Table: electron affinity, minimum direct gap, ionisation energy and energy above the bulk, sheets that contain bromine

Calculated electron affinity, minimum direct gap, ionisation energy and energy above the bulk for 8 sheets that contain bromine (rev-vdW-DF2, Quantum ESPRESSO).

| crystal | form | electron affinity (eV) | minimum direct gap (eV) | ionisation energy (eV) | energy above the bulk (J/m²) |
|---|---|---|---|---|---|
| La2GeBr2 | 3 layers | 4.49 | 0.42 | 4.9 | 0.19 |
| WBr2O2 | single layer | 6.27 | 0.78 | 6.9 | 0.11 |
| WMoBr4O4 | 2 layers | 6.00 | 1.01 | 6.9 | 0.12 |
| GaSBr | 2 layers | 5.22 | 1.43 | 6.6 | 0.25 |
| InBr | 2 layers | 3.17 | 1.71 | 4.7 | 0.32 |
| Al2InTlBr8 | 2 layers | 4.07 | 2.31 | 6.4 | 0.23 |
| AlTlBr4 | single layer | 3.83 | 3.07 | 6.5 | 0.22 |
| Cd3Br4Cl2 | single layer | 4.22 | 3.33 | 7.5 | 0.19 |

Of all entries, WBr2O2 shows the largest electron affinity (6.27 eV) and InBr the smallest (3.17 eV). The energy above the bulk broadly runs against the electron affinity: a larger electron affinity usually comes with a lower energy above the bulk. Compare GaSBr with AlTlBr4: GaSBr has the larger electron affinity (5.22 eV against 3.83 eV) but the higher energy above the bulk (0.25 J/m² against 0.22 J/m²).